Volume per atom, lattice parameter b, density and band gap of crystals of space group Fmm2 that contain nitrogen

The table lists volume per atom, lattice parameter b, density and band gap for 9 crystals of space group Fmm2 that contain nitrogen, calculated with r2SCAN in VASP.

| crystal | volume per atom (Å³) | b (Å) | density (g/cm³) | band gap (eV) |
|---|---|---|---|---|
| Na4P3C4N | 21.11 | 10.81 | 1.62 | 2.781 |
| Al8SbAs4PN2 | 19.21 | 7.67 | 3.76 | 0.820 |
| Sc4AlGaIn2N8 | 11.20 | 9.04 | 5.73 | 1.839 |
| Y3GeN3O2 | 12.59 | 11.08 | 6.06 | 2.724 |
| La3GeN3O2 | 14.77 | 11.47 | 7.04 | 2.302 |
| Lu3GeN3O2 | 11.97 | 10.97 | 10.35 | 3.011 |
| WMo3N4 | 10.05 | 11.40 | 10.90 | 0.000 |
| Hf4TaNb2VN8 | 10.90 | 10.93 | 11.84 | 0.000 |
| Ta5V3N8 | 10.05 | 11.53 | 12.08 | 0.000 |

As a rule, the entries with higher densities also show larger lattice parameters b. Compare Hf4TaNb2VN8 with La3GeN3O2: density 11.84 g/cm³ and 7.04 g/cm³, lattice parameter b 10.93 Å and 11.47 Å. Here the higher density comes with the smaller lattice parameter b. Of all entries, Ta5V3N8 reaches the largest lattice parameter b (11.53 Å), while Al8SbAs4PN2 has the smallest (7.67 Å).